For 13 crystals with the zinc-blende structure, the following table gives the density and volume per atom as calculated with RPBE+D4 in the unnamed plane-wave code. We did not calculate the mean atomic mass. It is simply worked out from the chemical formula.

```
crystal  density (g/cm³)  volume per atom (Å³)  mean atomic mass (u)
CdSe                 5.6                  28.6                  95.7
AlN                  3.3                  10.3                  20.5
CdS                  4.8                  25.1                  72.2
ZnS                  4.2                  19.3                  48.7
HgSe                 7.9                  29.4                 139.8
BeTe                 5.3                  21.5                  68.3
ZnSe                 5.3                  22.5                  72.2
BP                   3.1                  11.1                  20.9
BAs                  5.4                  13.2                  42.9
BN                   3.5                   5.8                  12.4
GaP                  4.2                  19.7                  50.3
CdTe                 5.8                  34.6                 120.0
SiC                  3.3                  10.2                  20.0
```

As a rule of thumb, the mean atomic mass tends to be higher where the volume per atom is larger. There are exceptions. Not every crystal fits, though. CdTe has a larger volume per atom than HgSe (34.6 Å³ against 29.4 Å³), yet a lower mean atomic mass (120.0 u against 139.8 u). The series CdS 25.1 Å³, CdSe 28.6 Å³, CdTe 34.6 Å³ changes only one element, each time to the next one down the group, and the volume per atom goes up every time.